Table of volume per atom and transverse speed of sound for crystals of space group Cmmm

In the table, 6 crystals of space group Cmmm are listed together with their volume per atom and transverse speed of sound, obtained from MACE-MPA-0 calculations performed in MACE. The mean atomic mass listed for each crystal is fixed by its formula rather than computed.

| crystal | volume per atom (Å³) | transverse speed of sound (km/s) | mean atomic mass (u) |
|---|---|---|---|
| Ca8Bi4SO | 29.665 | 2.4 | 86 |
| NaLiTa2Se6 | 24.043 | 2.1 | 87 |
| SrCaFe4As4 | 17.406 | 2.5 | 65 |
| Fe2NiPt | 12.909 | 2.7 | 91 |
| IrRuO4 | 11.020 | 3.1 | 60 |
| Ti2NbN3 | 10.018 | 4.5 | 38 |

The transverse speeds of sound range from 2.1 km/s for NaLiTa2Se6 to 4.5 km/s for Ti2NbN3. When the crystals are compared in pairs, the one with the higher transverse speed of sound usually has the smaller volume per atom. Compare Ca8Bi4SO and NaLiTa2Se6: the transverse speed of sound is higher for Ca8Bi4SO (2.4 km/s against 2.1 km/s), whereas the volume per atom of Ca8Bi4SO is larger (29.665 Å³ against 24.043 Å³). This does not follow the tendency.